# Minimum optical phonon frequency, maximum atomic spin moment, density and lattice parameter a of crystals with the fluorite structure

This table covers 10 crystals with the fluorite structure. For each crystal it gives the minimum optical phonon frequency, maximum atomic spin moment, density and lattice parameter a. The values come from calculations with PBEsol, run in VASP.

| crystal | min. optical phonon at Γ (cm⁻¹) | max. spin moment of an atom (μB) | density (g/cm³) | a (Å) |
|---|---|---|---|---|
| TiCl2 | 193.06 | 1.61 | 3.4 | 6.12 |
| CrSi2 | 253.23 | 2.19 | 4.1 | 5.60 |
| TiF2 | 314.74 | 1.69 | 4.3 | 5.10 |
| TiBr2 | 153.84 | 1.60 | 5.0 | 6.52 |
| EuH2 | 780.61 | 6.49 | 6.2 | 5.47 |
| PrO2 | 290.79 | 1.13 | 7.5 | 5.36 |
| CoCu2 | 175.44 | 1.46 | 7.8 | 5.42 |
| CoRh2 | 190.90 | 1.79 | 10.1 | 5.58 |
| AmO2 | 338.36 | 5.24 | 12.1 | 5.32 |
| NiPt2 | 126.56 | 0.82 | 16.3 | 5.68 |

Crystals with a higher minimum optical phonon frequency mostly have a larger maximum atomic spin moment as well. PrO2 and CoRh2 go against this tendency. The minimum optical phonon frequency of PrO2 is higher, at 290.79 cm⁻¹ against 190.90 cm⁻¹. Yet its maximum atomic spin moment is smaller, at 1.13 μB against 1.79 μB. The highest minimum optical phonon frequency belongs to EuH2. The lowest minimum optical phonon frequency belongs to NiPt2.